## The gap between filled and empty levels and maximum atomic spin moment of point defects in crystals that contain oxygen

Below, 10 point defects in crystals that contain oxygen are compared by their gap between filled and empty levels and maximum atomic spin moment, each calculated with SCAN as implemented in VASP. We used crystal structures relaxed earlier with PBEsol.

<table>
<tr><th>crystal</th><th>crystal structure</th><th>defect</th><th>gap between filled and empty levels (eV)</th><th>max. spin moment of an atom (μB)</th></tr>
<tr><td>Ba2HfTiO6</td><td>Pmm2</td><td>16.7% N</td><td>0.00</td><td>0.586</td></tr>
<tr><td>Sr2HfTiO6</td><td>I4/m</td><td>8.33% N</td><td>0.00</td><td>0.542</td></tr>
<tr><td>SiGeSn2O8</td><td>I-4</td><td>Sn vacancy (8-fold site), cell of 23 atoms</td><td>0.00</td><td>0.533</td></tr>
<tr><td>BaSrMgTeO6</td><td>F-43m</td><td>Te vacancy, cell of 39 atoms</td><td>0.00</td><td>0.717</td></tr>
<tr><td>Li8PbO6</td><td>R-3</td><td>Li interstitial, cell of 31 atoms</td><td>0.04</td><td>0.216</td></tr>
<tr><td>HfTi3O8</td><td>P2</td><td>Ti vacancy (site 1 of 3), cell of 23 atoms</td><td>0.06</td><td>0.679</td></tr>
<tr><td>SiO2</td><td>P4_12_12</td><td>B-doped, cell of 24 atoms</td><td>0.30</td><td>0.224</td></tr>
<tr><td>KLaO2</td><td>R-3m</td><td>La interstitial, cell of 29 atoms</td><td>0.32</td><td>0.262</td></tr>
<tr><td>YNbO4</td><td>P2_1</td><td>Nb vacancy, cell of 23 atoms</td><td>1.40</td><td>0.605</td></tr>
<tr><td>K3NaS2O8</td><td>P-3m1</td><td>S vacancy, cell of 27 atoms</td><td>2.22</td><td>1.420</td></tr>
</table>

The maximum atomic spin moment does not follow the gap between filled and empty levels in any clear way across this set.